The maximum zone-centre phonon frequency without LO shift, formation energy and minimum optical phonon frequency of 13 crystals of space group P3m1 that contain oxygen were calculated with MACE-MPA-0 in MACE 0.3.16, and the results are collected in the following table.

```
crystal,"max. phonon at Γ, no LO shift (cm⁻¹)",formation energy (eV/atom),min. optical phonon at Γ (cm⁻¹)
La5YO9,503,-3.5935,47.2
Zn2GeO3,534,-1.3054,34.7
Mg4GeSnO8,709,-2.3198,80.7
Mg4SiSnO8,853,-2.5525,94.8
LuY2ScO6,624,-3.6423,71.7
CaZn2Cd3O6,517,-1.5416,15.9
ZrTaNbO6,530,-2.8204,64.1
La2YAlO6,692,-3.1979,-186.2
Mg4HfGeO8,724,-2.6841,24.9
LaY2GaO6,560,-3.0311,-84.9
SrZrCO,494,-1.4943,91.2
Zn2Cd3GeO6,563,-1.2435,-29.6
LaErO3,477,-3.6222,89.0
```

Minimum optical phonon frequency and maximum zone-centre phonon frequency without LO shift do not appear to be related in any clear way here. The highest minimum optical phonon frequency in the table belongs to Mg4SiSnO8 (94.8 cm⁻¹), the lowest minimum optical phonon frequency to La2YAlO6 (−186.2 cm⁻¹). A negative entry in the phonon frequency table denotes an imaginary frequency, and it follows that the structure is not stable in this form. Calculations of this kind do not show whether all of these crystals can be made, and some of them exist only on paper.